Below are calculated values of surface energy and work function for 14 films with (110) faces. All calculations used LDA in Quantum ESPRESSO.

```
crystal        crystal structure   film  surface energy (J/m²)  work function (eV)
HfTiN2(110)               P4/mmm  8.7 Å                   1.79                 2.6
MnS(110)               rock salt  6.8 Å                   0.97                 4.6
MnNi2Sb(110)             Heusler  4.2 Å                   1.36                 4.7
WAs(110)                  I4_1md  7.1 Å                   1.70                 4.7
MnCrGe2(110)             Heusler  8.2 Å                   1.23                 4.8
HgPd(110)                 P4/mmm  6.3 Å                   1.17                 4.9
AlRu(110)              CsCl type  8.4 Å                   2.61                 5.0
MnRh(110)              CsCl type  4.2 Å                   2.44                 5.0
MoB(110)                I4_1/amd  5.5 Å                   3.32                 5.0
MnCo2Si(110)             Heusler  7.8 Å                   2.58                 5.1
Co2NiSi6(110)               Immm  9.2 Å                   1.71                 5.3
Fe2CoCu(110)                Pmmm  8.0 Å                   2.62                 5.4
MnIr(110)                 P4/mmm  3.7 Å                   3.60                 5.4
MnCoNi2(110)                Pmmm  7.9 Å                   2.64                 5.4
```

As a rule, the surface energy is higher for the crystals whose work function is larger. Compare HgPd(110) and HfTiN2(110). The work function is 4.9 eV for HgPd(110) and 2.6 eV for HfTiN2(110), and the surface energy is 1.17 J/m² for HgPd(110) and 1.79 J/m² for HfTiN2(110). The crystal with the larger work function thus has the lower surface energy, against the tendency.